## Table of elastic constant C13 and formation energy for crystals that contain barium

We calculated the elastic constant C13 and formation energy of 16 crystals that contain barium with MACE-MPA-0 in MACE. The table collects the results.

| crystal | C13 (GPa) | formation energy (eV/atom) |
|---|---|---|
| BaEuTi2O6 (P4/mmm) | 110 | −3.26 |
| BaSr2Ti3O9 (P-3m1) | 97 | −3.27 |
| Ba2ZrGeO6 (P4/mmm) | 90 | −2.80 |
| BaSrNb2O6 (P4/mmm) | 89 | −2.91 |
| BaZr2PbO6 (P4/mmm) | 88 | −2.96 |
| Ba2ZrHfO6 (P4/mmm) | 85 | −3.45 |
| Ba3Hf2SnO9 (P4/mmm) | 84 | −3.13 |
| Ba2LaSbO6 (R-3) | 81 | −2.78 |
| BaSi3GeO9 (P-6c2) | 80 | −2.81 |
| BaLi2O2 (I4_1/amd) | 47 | −2.01 |
| BaCoPtAs2 (I-4m2) | 45 | −0.62 |
| BaNb2O6 (P-31m) | 39 | −2.93 |
| BaNbPO2 (P4/mmm) | 34 | −1.96 |
| Ba2S3 (I4_1md) | 27 | −1.64 |
| BaSnTeO2 (P4/mmm) | 24 | −1.19 |
| Ba3ZnP2Te (P4/mmm) | 12 | −1.09 |

The formation energy ranges from −3.45 eV/atom for Ba2ZrHfO6 to −0.62 eV/atom for BaCoPtAs2. In general, the elastic constant C13 is lower for crystals whose formation energy is higher. One exception is Ba2ZrGeO6, whose formation energy (−2.80 eV/atom) is higher than that of Ba3Hf2SnO9 (−3.13 eV/atom) while its elastic constant C13 (90 GPa) is higher than that of Ba3Hf2SnO9 (84 GPa).